The table below lists the transverse speed of sound and elastic constant C33 of 14 crystals that contain tin, all calculated with MACE-MPA-0 in MACE.

```
crystal               transverse speed of sound (km/s)  C33 (GPa)
Ge5SnN8 (R-3m)                                   4.441     388.40
SrAl2SnO6 (R3)                                   3.881     269.36
Ge3Sn3N8 (R-3m)                                  3.849     349.75
Ti2SnPbO6 (P4/mmm)                               3.531     293.03
Ba4CaSn5O15 (P4/mmm)                             3.527     254.23
Si8Ge3Sn (P3m1)                                  3.432     166.25
Co6SiGeSn (P-6)                                  2.315     182.40
SnPb3Te3S (P4/mmm)                               1.679      97.72
NiPdSn4 (P4/mmm)                                 1.650     126.72
TaSn2BiO6 (R-3)                                  1.606     123.25
Cu3Ag3Sn2 (P-6m2)                                1.565     126.98
InAg6Sn (P-6m2)                                  1.433      93.22
AuPdSnBi (P3m1)                                  1.281     118.30
InAgSn2 (P-6m2)                                  1.050      59.32
```

There is a rough trend that the elastic constant C33 is higher where the transverse speed of sound is higher. The trend breaks for SnPb3Te3S and Cu3Ag3Sn2. SnPb3Te3S has a transverse speed of sound of 1.679 km/s and Cu3Ag3Sn2 one of 1.565 km/s, yet the elastic constant C33 is 97.72 GPa for SnPb3Te3S and 126.98 GPa for Cu3Ag3Sn2, so lower for SnPb3Te3S. In terms of elastic constant C33, InAgSn2 sits at the low end with 59.32 GPa and Ge5SnN8 at the high end with 388.40 GPa.